Calculated values (LDA, SIESTA) of the lattice parameter a, density of states near the Fermi level and density for 12 crystals of space group P3m1 that contain sulfur follow.

```
crystal	a (Å)	DOS within 0.2 eV of the Fermi level (states/eV per atom)	density (g/cm³)
Re2Se3S	3.154	0.7	9.8
ReWSe2S2	3.171	0.5	9.2
ReMoSe3S	3.221	0.6	8.1
HfWSeS3	3.316	0.2	7.7
HfW2S6	3.231	0.1	7.7
ReSnSe2S2	3.453	0.5	7.2
NbWTeS3	3.304	0.5	7.2
W2SnS6	3.268	0.2	6.9
Nb2Se3S	3.386	0.9	6.1
Cd4As2S	4.397	0.1	5.4
Sn2SeS3	3.677	0.4	5.2
TiSeS	3.354	0.3	4.6
```

The largest lattice parameter a in the table belongs to Cd4As2S (4.397 Å), the smallest to Re2Se3S (3.154 Å). Density and lattice parameter a tend to move in opposite directions in this table. HfWSeS3 and W2SnS6 do not fit. The density is higher for HfWSeS3 (7.7 g/cm³ against 6.9 g/cm³), while the lattice parameter a of HfWSeS3 is larger (3.316 Å against 3.268 Å).

Calculations with LDA usually underestimate volumes slightly. The densities are therefore slightly too high. Calculations of this kind do not show whether all of these crystals can be made. Some exist only on paper.